# Band gap, ionisation energy and electron affinity of films with (0001) faces

Listed are 17 films with (0001) faces with their band gap, ionisation energy and electron affinity, as calculated with HSE06@PBE in GPAW. The underlying structures come from a prior relaxation with r2SCAN.

\begin{tabular}{lrrrrr}
\hline
crystal & crystal structure & film & band gap (eV) & ionisation energy (eV) & electron affinity (eV) \\
\hline
BeF2(0001) & P3\_121 & 10.6 Å & 9.42 & 11.5 & 2.121 \\
LuOF(0001) & R-3m & 18.6 Å & 6.19 & 7.9 & 1.667 \\
MgSiO3(0001) & R-3 & 9.1 Å & 5.40 & 6.3 & 0.886 \\
La2O3(0001) & P-3m1 & 6.0 Å & 5.37 & 6.7 & 1.310 \\
GeO2(0001) & P3\_221 & 5.7 Å & 3.95 & 9.5 & 5.514 \\
ZnSnO3(0001) & R-3 & 9.4 Å & 3.86 & 8.2 & 4.329 \\
SnO2(0001) & P3\_221 & 12.5 Å & 3.20 & 8.6 & 5.433 \\
C(0001) & P6\_3/mmc & 12.5 Å, H-capped & 3.02 & 3.7 & 0.684 \\
Lu2S3(0001) & R-3c & 6.0 Å & 3.00 & 5.4 & 2.399 \\
Si3N4(0001) & P6\_3/m & 4.4 Å & 2.70 & 6.7 & 4.028 \\
In2O3(0001) & R-3c & 12.3 Å & 2.68 & 7.4 & 4.669 \\
Si2Ge2H(0001) & – & 13 Å, H-capped, H at the surface & 1.29 & 4.6 & 3.356 \\
Si2Ge2F(0001) & – & 13 Å, H-capped, F at the surface & 1.15 & 7.5 & 6.347 \\
Si3As3N(0001) & P6\_3/m & 7.7 Å & 1.12 & 5.1 & 3.957 \\
SiGe(0001) & P-6m2 & 19.4 Å, H-capped & 1.12 & 4.6 & 3.429 \\
Si2Ge2Cl(0001) & – & 13 Å, H-capped, Cl at the surface & 1.12 & 6.2 & 5.109 \\
Na3Sb(0001) & P6\_3/mmc & 4.8 Å & 1.10 & 3.1 & 2.000 \\
\hline
\end{tabular}

- BeF2(0001) has the highest ionisation energy in the table, 11.5 eV. The lowest ionisation energy, 3.1 eV, belongs to Na3Sb(0001).
- A larger band gap generally goes with a higher ionisation energy in this set.
- C(0001) departs from this. Its band gap is larger than that of Si2Ge2F(0001) (3.02 eV against 1.15 eV), yet its ionisation energy is lower (3.7 eV against 7.5 eV).